### Crystals that contain scandium, computed mean nearest-neighbour distance, density of states near the Fermi level, density and formation energy

The table below lists the mean nearest-neighbour distance, density of states near the Fermi level, density and formation energy of 8 crystals that contain scandium, calculated with PBE in VASP 6.6.1.

```
crystal      structure  mean nearest-neighbour distance (Å)  DOS within 0.2 eV of the Fermi level (states/eV per atom)  density (g/cm³)  formation energy (eV/atom)
YSc3BN5            R3m                                2.195                                                      0.015             4.62                      -1.075
NaScNb2O6       P4/mmm                                2.142                                                      0.555             4.60                      -2.458
ScCuP2          P4/nmm                                2.515                                                      0.212             4.68                      -0.810
Sc2Fe3Ru3C2      P-4m2                                2.128                                                      0.927             7.76                      -0.223
ScAlBi2           R-3m                                2.984                                                      0.556             7.51                      -0.123
Sc2AgSn          F-43m                                3.053                                                      1.703             6.00                      -0.081
Ba6NaSc          P-6m2                                4.138                                                      1.970             3.49                       0.182
Sc2Co3Ru3C2      P-4m2                                2.121                                                      0.570             7.97                      -0.298
```

In most cases, a crystal with a higher formation energy also has a higher density of states near the Fermi level. YSc3BN5 and NaScNb2O6 run against this tendency. YSc3BN5 has the higher formation energy of the two (-1.075 eV/atom against -2.458 eV/atom), yet its density of states near the Fermi level is lower (0.015 states/eV per atom against 0.555 states/eV per atom). Ba6NaSc shows the highest density of states near the Fermi level, 1.970 states/eV per atom, whereas YSc3BN5 shows the lowest, 0.015 states/eV per atom.